Here we collect 6 crystals of space group R3m that contain phosphorus and list their formation energy, minimum direct gap and lattice parameter a. All values were calculated with PBEsol+D3(BJ), using SIESTA.

```
crystal   formation energy (eV/atom)  minimum direct gap (eV)   a (Å)
Ga5As2P3                     -0.3209                    1.238  3.8978
Al5As2P3                     -0.4499                    2.225  3.9121
Al2AsP                       -0.4371                    2.139  3.9293
Al5As4P                      -0.4057                    2.097  3.9751
AlInP2                       -0.2956                    1.764  3.9958
In5As2P3                     -0.1427                    0.285  4.2010
```

A larger lattice parameter a usually goes with a higher formation energy in this table. This is a tendency, and it has exceptions. A counterexample is Al2AsP, which has a larger lattice parameter a than Ga5As2P3 (3.9293 Å against 3.8978 Å) and still a formation energy that is lower (-0.4371 eV/atom against -0.3209 eV/atom). The largest lattice parameter a in the table belongs to In5As2P3, at 4.2010 Å, and the smallest to Ga5As2P3, at 3.8978 Å. Do not expect every group to give a clean trend: in Al5As2P3 3.9121 Å, Ga5As2P3 3.8978 Å, In5As2P3 4.2010 Å the lattice parameter a does not rise or fall throughout.